This table holds calculated values of the elastic constant C13, elastic constant C11 and minimum optical phonon frequency for 9 crystals that contain lithium. The calculations were done in SIESTA 5.4.2 at the LDA level.

| crystal | C13 (GPa) | C11 (GPa) | min. optical phonon at Γ (cm⁻¹) |
|---|---|---|---|
| CsLiSe (P4/nmm) | 18 | 47.9 | 59.6 |
| LiGaS2 (P3m1) | 26 | 88.8 | 75.7 |
| LiAgH2 (R-3m) | 35 | 128.0 | -391.1 |
| LiAgPbN2 (P-4m2) | 62 | 148.5 | 31.5 |
| LiInO2 (P4/nmm) | 87 | 174.0 | 62.2 |
| LiBiO3 (R3c) | 62 | 179.5 | 148.0 |
| LiAgGeN2 (P-4m2) | 78 | 215.1 | 41.7 |
| LiTaO3 (R3c) | 94 | 248.6 | 146.2 |
| Li2TaNbO6 (R-3) | 115 | 287.4 | -41.9 |

The highest minimum optical phonon frequency in the table belongs to LiBiO3 (148.0 cm⁻¹). The lowest minimum optical phonon frequency belongs to LiAgH2 (-391.1 cm⁻¹). If we compare the minimum optical phonon frequency with the elastic constant C11, no consistent pattern appears for these crystals. The 3 crystals that contain silver have a mean minimum optical phonon frequency of -106.0 cm⁻¹, while the others have a mean of 75.0 cm⁻¹. The negative values in the phonon table should not be read literally. They represent imaginary frequencies, which signal that this form of the structure is not stable.